Here we collect 9 niobium vacancies and their maximum shift of a host atom, density of states near the Fermi level and defect formation energy. Every value was calculated with PBE, using GPAW 26.7.0.

| crystal | crystal structure | defect | max. shift of a host atom (Å) | DOS within 0.4 eV of the Fermi level (states/eV per atom) | defect formation energy (eV) |
|---|---|---|---|---|---|
| NbW2Mo2 | I4mm | Nb vacancy, cell of 24 atoms | 0.021 | 0.63 | 4.39 |
| NbW2 | I4/mmm | Nb vacancy, −1.6% biaxial strain in the (001) plane, cell of 26 atoms | 0.034 | 0.64 | 4.62 |
| NbH2 | fluorite | Nb vacancy, cell of 23 atoms | 0.043 | 0.39 | 1.70 |
| TaNbC2 | P-6m2 | Nb vacancy, cell of 35 atoms | 0.076 | 0.43 | 5.04 |
| NbRu6Mo | P4/mmm | Nb vacancy, +2% biaxial strain in the (001) plane, cell of 31 atoms | 0.091 | 1.21 | 4.36 |
| NbSe2 | – | Nb vacancy, sheet, cell of 35 atoms | 0.099 | 0.49 | 1.11 |
| NbSiC2 | P6_3mc | Nb vacancy, cell of 31 atoms | 0.110 | 0.30 | 3.37 |
| TaNbAl6 | P4/mmm | Nb vacancy, cell of 31 atoms | 0.112 | 0.25 | 2.52 |
| NbSF2 | P4/mmm | Nb vacancy, cell of 31 atoms | 2.335 | 0.27 | 0.78 |

On the whole, the density of states near the Fermi level and the maximum shift of a host atom move in opposite directions: a higher density of states near the Fermi level tends to come with a smaller maximum shift of a host atom. The trend breaks for the Nb vacancy in NbRu6Mo and the Nb vacancy in NbW2Mo2. The Nb vacancy in NbRu6Mo has a density of states near the Fermi level of 1.21 states/eV per atom and the Nb vacancy in NbW2Mo2 one of 0.63 states/eV per atom, yet the maximum shift of a host atom is 0.091 Å for the Nb vacancy in NbRu6Mo and 0.021 Å for the Nb vacancy in NbW2Mo2, so larger for the Nb vacancy in NbRu6Mo. Of all crystals in the table, the Nb vacancy in NbSF2 has the largest maximum shift of a host atom (2.335 Å) and the Nb vacancy in NbW2Mo2 the smallest maximum shift of a host atom (0.021 Å). For the defect energies, atoms are exchanged with the pure elements, and the defects carry no charge.